Calculated values of the density of states near the Fermi level and work function are reported here for 6 films with (110) faces. All calculations used PBE+D3 as implemented in CP2K 2026.2. All calculations start from geometries previously relaxed with PBE.

```json
[
  {"crystal": "LaB6(110)", "crystal structure": "Pm-3m", "film": "14.7 Å", "DOS within 0.2 eV of the Fermi level (states/eV per atom)": 0.2, "work function (eV)": 5.0},
  {"crystal": "MgAlAg2(110)", "crystal structure": "Heusler", "film": "4.6 Å", "DOS within 0.2 eV of the Fermi level (states/eV per atom)": 0.3, "work function (eV)": 4.1},
  {"crystal": "Cu(110)", "crystal structure": "fcc", "film": "3.9 Å", "DOS within 0.2 eV of the Fermi level (states/eV per atom)": 0.3, "work function (eV)": 4.4},
  {"crystal": "SrSi2(110)", "crystal structure": "I4_1/amd", "film": "6.3 Å", "DOS within 0.2 eV of the Fermi level (states/eV per atom)": 0.3, "work function (eV)": 3.5},
  {"crystal": "KTl2Bi(110)", "crystal structure": "Heusler", "film": "8.6 Å", "DOS within 0.2 eV of the Fermi level (states/eV per atom)": 0.4, "work function (eV)": 3.1},
  {"crystal": "In(110)", "crystal structure": "bcc", "film": "10.8 Å", "DOS within 0.2 eV of the Fermi level (states/eV per atom)": 0.5, "work function (eV)": 3.7}
]
```

The density of states near the Fermi level ranges from 0.2 states/eV per atom for LaB6(110) to 0.5 states/eV per atom for In(110). In general, the density of states near the Fermi level is lower where the work function is larger, although the trend is not strict. In(110) and SrSi2(110) run against this tendency. The work function of In(110) is larger (3.7 eV against 3.5 eV), yet its density of states near the Fermi level is higher (0.5 states/eV per atom against 0.3 states/eV per atom).